This entry recorded the maximum atomic spin moment and gap between filled and empty levels of 6 point defects in crystals that contain aluminium. All values were calculated at the PBE+D3 level with CP2K. Before these calculations, all structures had been relaxed using r2SCAN.

```
crystal,crystal structure,defect,max. spin moment of an atom (μB),gap between filled and empty levels (eV)
AlHO2,Pa-3,"P-doped, cell of 32 atoms",0.80,0.86
K2Al2Sb2O7,P-3m1,"Sn-doped, cell of 26 atoms",0.56,0.77
Al2O3,R-3c,"Al vacancy, cell of 39 atoms",0.59,0.03
GaAlP2,R3m,"S-doped, cell of 28 atoms",0.52,0.00
Al5InN6,Cm,"Mg-doped, cell of 36 atoms",0.17,0.00
Al2GaBAs4,Pm,"As vacancy (site 2 of 4), cell of 31 atoms",0.58,0.00
```

A mean gap between filled and empty levels of 0.55 eV was found for the 3 crystals that contain oxygen, compared with 0.00 eV for the remainder. Crystals with a larger gap between filled and empty levels tended to have a larger maximum atomic spin moment as well. An exception was Sn-doped K2Al2Sb2O7: its gap between filled and empty levels of 0.77 eV was larger than the 0.03 eV of the Al vacancy in Al2O3, yet its maximum atomic spin moment, 0.56 μB, was smaller than that of the Al vacancy in Al2O3, 0.59 μB.